We calculated the density and volume per atom of 6 crystals that contain aluminium. The method was PBE. The calculations ran in VASP. The column with the mean atomic mass needs no calculation. The formula determines it.

<table>
<tr><th>crystal</th><th>mean atomic mass (u)</th><th>density (g/cm³)</th><th>volume per atom (Å³)</th></tr>
<tr><td>Al4B3P (Pmmm)</td><td>21</td><td>2.69</td><td>13.21</td></tr>
<tr><td>ScAl3N4 (Pm)</td><td>23</td><td>3.27</td><td>11.55</td></tr>
<tr><td>ScAl3 (Cmmm)</td><td>31</td><td>2.89</td><td>18.07</td></tr>
<tr><td>GaAl3As4 (Pm-3m)</td><td>56</td><td>4.94</td><td>18.94</td></tr>
<tr><td>AlBSb2 (R3m)</td><td>70</td><td>4.82</td><td>24.23</td></tr>
<tr><td>Al3Bi2O (Amm2)</td><td>86</td><td>5.99</td><td>23.81</td></tr>
</table>

The largest volume per atom in the table belongs to AlBSb2, at 24.23 Å³. The smallest belongs to ScAl3N4, at 11.55 Å³. The mean atomic mass and the volume per atom tend to rise together. There may be exceptions. An exception is ScAl3N4. Its mean atomic mass of 23 u is higher than the 21 u of Al4B3P. Its volume per atom of 11.55 Å³ is smaller than the 13.21 Å³ of Al4B3P.